This table collects PBE+D3(BJ) results for the effective electron mass and energy above the bulk of 8 sheets that contain sulfur. I performed the calculations with VASP.

```
crystal             form  electron mass (mₑ)  energy above the bulk (J/m²)
BiSb3Te3S3  single layer                 0.1                         0.451
Ga2In4Se5S  single layer                 0.2                         0.305
GeS2            3 layers                 0.2                         0.329
MgAl2S4     single layer                 0.3                         0.284
Hf3SeS5     single layer                 0.4                         0.394
HfS2            3 layers                 0.4                         0.423
ZrHf2S6         2 layers                 0.5                         0.418
HfSn2S6     single layer                 0.6                         0.331
```

I find no clear relation between the effective electron mass and the energy above the bulk in this set. Of all entries, BiSb3Te3S3 has the highest energy above the bulk (0.451 J/m²) and MgAl2S4 the lowest (0.284 J/m²).